## A table of maximum gap near the Fermi level and maximum atomic spin moment for point defects in crystals that contain niobium

In this section we turn to 7 point defects in crystals that contain niobium, whose maximum gap near the Fermi level and maximum atomic spin moment were calculated with PBEsol using CP2K and are set out in the table below. It should be said that the structures were not relaxed in these calculations but had been relaxed beforehand with PBE.

```
crystal      crystal structure                                             defect  max. gap near the Fermi level (eV)  max. spin moment of an atom (μB)
Lu2TaNbO8                   P2  Ta-on-Lu antisite (site 1 of 2), cell of 24 atoms                               3.246                               0.7
TaNbO5                  P2_1/m                          P-doped, cell of 28 atoms                               0.701                               0.9
NbAlPb2O6                 Pmm2                                            8.33% N                               0.632                               0.7
TaNbAl2N4O2                 P1                                            12.5% C                               1.288                               0.7
LiNbO3                     R-3                         Pb-doped, cell of 40 atoms                               2.488                               0.5
Li2TaNbO6                   R3                       Ta vacancy, cell of 39 atoms                               2.032                               1.0
LaYNb2O8                    C2         Nb vacancy (site 2 of 2), cell of 23 atoms                               2.941                               1.1
```

If one sets the maximum gap near the Fermi level against the maximum atomic spin moment, no consistent pattern emerges for these crystals. The largest maximum gap near the Fermi level in the table belongs to the Ta-on-Lu antisite in Lu2TaNbO8 and the smallest to NbAlPb2O6 with 8.33% N, the two values being 3.246 eV and 0.632 eV.